In the table, 12 crystals of four elements are given with their Young's modulus, volume per atom, minimum optical phonon frequency and maximum zone-centre phonon frequency without LO shift, which were obtained from PBE calculations in VASP.

| crystal | structure | Young's modulus (GPa) | volume per atom (Å³) | min. optical phonon at Γ (cm⁻¹) | max. phonon at Γ, no LO shift (cm⁻¹) |
|---|---|---|---|---|---|
| Cs2Rb2PI | R-3m | 8.7 | 56.34 | 29.9 | 164.1 |
| CsRbClF | P4mm | 15.1 | 35.65 | 28.9 | 171.9 |
| Mg2HgTe2Se | I-4m2 | 36.5 | 32.49 | 28.5 | 267.1 |
| Pb3TeSeS | P3m1 | 66.3 | 30.69 | 22.9 | 181.3 |
| AlGaIn2As4 | Pmm2 | 77.6 | 26.50 | 52.9 | 327.4 |
| AlGaInP3 | P3m1 | 103.7 | 22.64 | 59.7 | 421.4 |
| ScZnInO4 | R3m | 138.6 | 13.09 | 78.9 | 596.1 |
| Sr2TiPbO6 | P4/mmm | 190.9 | 13.99 | -259.9 | 726.9 |
| ScAlGa2N4 | P3m1 | 194.0 | 12.19 | 93.6 | 740.9 |
| FeCoNiPt | Pmmm | 262.9 | 12.45 | 128.2 | 235.8 |
| LaAl2BiO6 | P4/mmm | 300.4 | 10.99 | -118.9 | 669.1 |
| HfTi2CN2 | I4/mmm | 446.0 | 10.66 | 183.2 | 626.7 |

Crystals with a larger volume per atom tend to have a lower Young's modulus. This does not hold for every pair. Sr2TiPbO6 has a larger volume per atom than ScZnInO4 (13.99 Å³ against 13.09 Å³), but a higher Young's modulus (190.9 GPa against 138.6 GPa). Negative values in the phonon table stand for imaginary frequencies, which means that the structure is not stable in this form.